# Computed lattice parameters a across crystals of the CsCl type

For 8 crystals of the CsCl type, we calculated the lattice parameters a with LDA as implemented in VASP. The calculations do not provide the mean atomic mass. It is obtained from the formula of each crystal.

| crystal | a (Å) | mean atomic mass (u) |
|---|---|---|
| AlCu | 2.928 | 45.26 |
| LiMo | 2.924 | 51.45 |
| PbTe | 3.878 | 167.40 |
| LiH | 2.442 | 3.97 |
| BiTe | 3.834 | 168.29 |
| InRh | 3.165 | 108.86 |
| ZnAu | 3.100 | 131.18 |
| RbGe | 3.962 | 79.05 |

A higher mean atomic mass generally goes with a larger lattice parameter a, although not in every case. BiTe and RbGe run against this tendency. BiTe has the higher mean atomic mass of the two (168.29 u against 79.05 u), yet its lattice parameter a is smaller (3.834 Å against 3.962 Å). The lattice parameter a is largest for RbGe and smallest for LiH.